Here we look at 11 crystals that contain tantalum. For each one, the table gives the maximum zone-centre phonon frequency without LO shift and transverse speed of sound as calculated with PET-OMAD-S using UPET 0.3.1.

```
crystal            max. phonon at Γ, no LO shift (cm⁻¹)  transverse speed of sound (km/s)
K2TaAsO6 (Fm-3m)                                  839.2                               4.7
TaSi5C6 (R3)                                      802.4                               5.1
TaNb2WO8 (Cmm2)                                   800.7                               3.5
Ta2WCN2 (Amm2)                                    748.0                               3.6
Ta6VC7 (Immm)                                     722.9                               3.4
TaNbC2 (R3m)                                      654.5                               2.7
HfTaNbC3 (Imm2)                                   647.9                               3.6
ZrTaC2 (P4/mmm)                                   636.2                               3.9
TaMoN (I-4m2)                                     635.3                               3.3
Ta4V6SiGe (P-3m1)                                 423.9                               2.7
TiTaMo2 (Heusler)                                 266.3                               1.8
```

Among these crystals, TaSi5C6 has the highest transverse speed of sound (5.1 km/s). The lowest value, 1.8 km/s, is found for TiTaMo2. One trend stands out: when the maximum zone-centre phonon frequency without LO shift is higher, the transverse speed of sound is in most cases higher too. Exceptions do occur, such as TaNb2WO8 compared with ZrTaC2. With 800.7 cm⁻¹ against 636.2 cm⁻¹, TaNb2WO8 has the higher maximum zone-centre phonon frequency without LO shift, but its transverse speed of sound (3.5 km/s) is lower than that of ZrTaC2 (3.9 km/s). Look at TaSi5C6 next to TaNb2WO8. Both have about the same maximum zone-centre phonon frequency without LO shift (802.4 cm⁻¹ against 800.7 cm⁻¹), but the transverse speed of sound is 5.1 km/s for TaSi5C6 and 3.5 km/s for TaNb2WO8.